# Calculated volume per atom and density of states near the Fermi level of crystals of space group P6_3/mmc

We calculated the volume per atom and density of states near the Fermi level of 12 crystals of space group P6_3/mmc. The calculations used optB88-vdW and were run in VASP 6.6.1. The mean atomic mass column is not computed. It is fixed by the chemical formula.

```json
[
  {"crystal": "LiB", "mean atomic mass (u)": 8.9, "volume per atom (Å³)": 10.8, "DOS within 0.2 eV of the Fermi level (states/eV per atom)": 0.2},
  {"crystal": "AgB", "mean atomic mass (u)": 59.3, "volume per atom (Å³)": 13.1, "DOS within 0.2 eV of the Fermi level (states/eV per atom)": 0.2},
  {"crystal": "MgB", "mean atomic mass (u)": 17.6, "volume per atom (Å³)": 13.3, "DOS within 0.2 eV of the Fermi level (states/eV per atom)": 0.2},
  {"crystal": "TiGe", "mean atomic mass (u)": 60.2, "volume per atom (Å³)": 21.5, "DOS within 0.2 eV of the Fermi level (states/eV per atom)": 0.3},
  {"crystal": "NbMoN2", "mean atomic mass (u)": 54.2, "volume per atom (Å³)": 10.6, "DOS within 0.2 eV of the Fermi level (states/eV per atom)": 0.3},
  {"crystal": "PtB", "mean atomic mass (u)": 102.9, "volume per atom (Å³)": 11.5, "DOS within 0.2 eV of the Fermi level (states/eV per atom)": 0.4},
  {"crystal": "PdPtSi", "mean atomic mass (u)": 109.9, "volume per atom (Å³)": 14.9, "DOS within 0.2 eV of the Fermi level (states/eV per atom)": 0.5},
  {"crystal": "CoPtSi", "mean atomic mass (u)": 94.0, "volume per atom (Å³)": 12.8, "DOS within 0.2 eV of the Fermi level (states/eV per atom)": 0.5},
  {"crystal": "CrMoN2", "mean atomic mass (u)": 44.0, "volume per atom (Å³)": 9.1, "DOS within 0.2 eV of the Fermi level (states/eV per atom)": 0.7},
  {"crystal": "TaGe", "mean atomic mass (u)": 126.8, "volume per atom (Å³)": 22.1, "DOS within 0.2 eV of the Fermi level (states/eV per atom)": 0.9},
  {"crystal": "Ti3Sn", "mean atomic mass (u)": 65.6, "volume per atom (Å³)": 17.9, "DOS within 0.2 eV of the Fermi level (states/eV per atom)": 1.1},
  {"crystal": "TaRu3", "mean atomic mass (u)": 121.0, "volume per atom (Å³)": 14.8, "DOS within 0.2 eV of the Fermi level (states/eV per atom)": 1.3}
]
```

In general, a higher density of states near the Fermi level goes with a higher mean atomic mass. CrMoN2 and TiGe go against this. CrMoN2 has a higher density of states near the Fermi level (0.7 states/eV per atom against 0.3 states/eV per atom), yet its mean atomic mass is lower (44.0 u against 60.2 u). Ti3Sn and PdPtSi form one more exception. The density of states near the Fermi level is higher for Ti3Sn (1.1 states/eV per atom) than for PdPtSi (0.5 states/eV per atom). The mean atomic mass, however, is lower for Ti3Sn. It is 65.6 u, compared with 109.9 u for PdPtSi.